We calculated the work function, surface energy and mean nearest-neighbour distance of 15 films with (10-10) faces that contain antimony with PBEsol, using VASP 6.6.1, and collect the values below.

| crystal | crystal structure | film | work function (eV) | surface energy (J/m²) | mean nearest-neighbour distance (Å) |
|---|---|---|---|---|---|
| Pb5Sb(10-10) | R32 | 6.9 Å | 3.667 | 0.331 | 3.16 |
| NaSnSb(10-10) | P6_3mc | 14.9 Å | 4.217 | 0.601 | 2.97 |
| LiSbTe2(10-10) | P-3m1 | 3.7 Å | 5.081 | 0.463 | 2.92 |
| SbTe(10-10) | P-3m1 | 12.4 Å | 4.126 | 0.485 | 2.90 |
| In3Sb2As(10-10) | P-3m1 | 10.6 Å | 4.330 | 0.575 | 2.83 |
| PdSb(10-10) | NiAs type | 10.6 Å | 4.618 | 0.850 | 2.68 |
| CrSb(10-10) | NiAs type | 3.4 Å | 4.789 | 1.159 | 2.64 |
| CuAuSb2(10-10) | P-3m1 | 7.4 Å | 4.285 | 0.473 | 2.62 |
| CrFeSb2(10-10) | P-3m1 | 10.2 Å | 4.582 | 1.339 | 2.56 |
| Hf3Sb2S3(10-10) | P-62m | 18.8 Å | 4.408 | 1.290 | 2.55 |
| NiCuSb2(10-10) | P-3m1 | 14.0 Å | 4.522 | 0.860 | 2.53 |
| NiSb(10-10) | NiAs type | 10.2 Å | 4.520 | 1.024 | 2.52 |
| FeSb(10-10) | NiAs type | 10.3 Å | 4.628 | 1.403 | 2.51 |
| Li6SbAs(10-10) | R-3m | 5.2 Å | 3.613 | 0.920 | 2.49 |
| HfNi2Sb(10-10) | P6_3/mmc | 10.8 Å | 3.901 | 2.297 | 2.48 |

Crystals with a larger mean nearest-neighbour distance mostly have a lower surface energy. An exception appears between CrFeSb2(10-10) (mean nearest-neighbour distance 2.56 Å, surface energy 1.339 J/m²) and Li6SbAs(10-10) (mean nearest-neighbour distance 2.49 Å, surface energy 0.920 J/m²). The mean nearest-neighbour distance is larger for CrFeSb2(10-10), but its surface energy is higher. Li6SbAs(10-10) and HfNi2Sb(10-10) have nearly the same mean nearest-neighbour distance, 2.49 Å and 2.48 Å, but clearly different surface energies, 0.920 J/m² and 2.297 J/m².